Formation energy and mean nearest-neighbour distance for a set of crystals of space group P3m1

We report calculated formation energy and mean nearest-neighbour distance for 19 crystals of space group P3m1. Calculations used PBE in the unnamed code. Mean atomic mass is determined by the formula and was not computed.

| crystal | formation energy (eV/atom) | mean atomic mass (u) | mean nearest-neighbour distance (Å) |
|---|---|---|---|
| Ga4PN3 | -0.2488 | 44 | 2.016 |
| TiRu6Si3Ge3 | -0.2395 | 74 | 2.475 |
| KNaSn7 | -0.1065 | 99 | 3.193 |
| ZrTi2Mo3N6 | -0.8865 | 47 | 2.149 |
| TiAlRh | -0.4615 | 59 | 2.632 |
| Al7Co4Ni3 | -0.1312 | 43 | 2.448 |
| PtTeSe | -0.3745 | 134 | 2.628 |
| GaIn2N3 | -0.0031 | 57 | 2.070 |
| B2AsN | 0.1858 | 28 | 1.732 |
| MnCo6Ni5 | 0.0098 | 59 | 2.460 |
| InAg9BiSb | 0.0217 | 118 | 2.995 |
| KTlSnF6 | -2.4866 | 53 | 2.211 |
| Ni2CuPb | 0.2012 | 97 | 2.610 |
| Ni2CuSn | -0.0960 | 75 | 2.566 |
| CsTlSnF6 | -2.5051 | 63 | 2.212 |
| Cu2Au4Pd3Sb3 | 0.0776 | 133 | 2.634 |
| ZnCd3Hg2Se5S | -0.4746 | 103 | 2.622 |
| Ag2Au4Pd3Sb3 | 0.1308 | 141 | 2.706 |
| Mg2ZnCd3Se2S4 | -0.8930 | 61 | 2.502 |

A higher mean atomic mass is mostly accompanied by a larger mean nearest-neighbour distance. PtTeSe deviates from this trend: its mean atomic mass (134 u) exceeds that of KNaSn7 (99 u), yet its mean nearest-neighbour distance (2.628 Å) is smaller than that of KNaSn7 (3.193 Å).

The tendency is also broken by GaIn2N3 relative to Al7Co4Ni3: mean atomic mass of 57 u against 43 u, but mean nearest-neighbour distance of 2.070 Å against 2.448 Å, so the mean nearest-neighbour distance of GaIn2N3 is smaller despite its higher mean atomic mass. The largest mean nearest-neighbour distance is found for KNaSn7, the smallest mean nearest-neighbour distance for B2AsN.